Crystals of two elements: elastic constant C33, Debye temperature and Fermi velocity

The following table contains calculated values of elastic constant C33, Debye temperature and Fermi velocity for 6 crystals of two elements. The calculations were carried out in VASP 6.6.1 with PBE.

| crystal | structure | C33 (GPa) | elastic Debye temperature (K) | mean Fermi velocity (×10⁵ m/s) |
|---|---|---|---|---|
| ZnCd | WC type | 42 | 145.64 | 12.0 |
| Li2Ag | R3m | 53 | 205.31 | 8.8 |
| TaSi | I4_1md | 214 | 274.36 | 2.5 |
| Ti2Zn | I4/mmm | 127 | 389.13 | 2.7 |
| MgAl | R-3m | 104 | 438.06 | 12.0 |
| VAl3 | I4/mmm | 261 | 691.82 | 2.1 |

A higher elastic constant C33 mostly goes with a lower Fermi velocity in this table, but not in every case. Not all crystals follow the trend, as MgAl and Li2Ag show. The elastic constant C33 is higher for MgAl (104 GPa versus 53 GPa), but the Fermi velocity of MgAl, 12.0 ×10⁵ m/s, is higher than that of Li2Ag, 8.8 ×10⁵ m/s.